Calculations with MACE-MPA-0, run in MACE, supply the mean nearest-neighbour distances of the 18 crystals of space group C2/m in the table. The formula alone determines the mean atomic mass, so this column is not a calculated result.

| crystal | mean nearest-neighbour distance (Å) | mean atomic mass (u) |
|---|---|---|
| Ag3AuSn4 | 2.848 | 124 |
| Pb5SeS4 | 3.011 | 124 |
| CsTlO | 2.564 | 118 |
| Ta3NbC2 | 2.189 | 110 |
| KTl2Bi3S6 | 2.956 | 106 |
| Cd4Te2SeS | 2.873 | 102 |
| FeCo2Te4 | 2.585 | 98 |
| Fe3Ni2Pt | 2.543 | 80 |
| CsYNi4As4 | 2.499 | 76 |
| TaNb4P5 | 2.473 | 71 |
| In2O3 | 2.116 | 56 |
| NbP2 | 2.447 | 52 |
| MnGeS2 | 2.636 | 48 |
| YScAlN3 | 2.143 | 34 |
| Mg6ZnCdO8 | 2.132 | 28 |
| Mg5CdO6 | 2.109 | 27 |
| Sc5Al2N7 | 2.154 | 27 |
| GaAl3N4 | 1.903 | 26 |

A larger mean nearest-neighbour distance usually goes with a higher mean atomic mass, although the trend is not strict. MnGeS2 and Ta3NbC2 run against this trend: MnGeS2 has the larger mean nearest-neighbour distance (2.636 Å against 2.189 Å), yet its mean atomic mass is lower, 48 u against 110 u.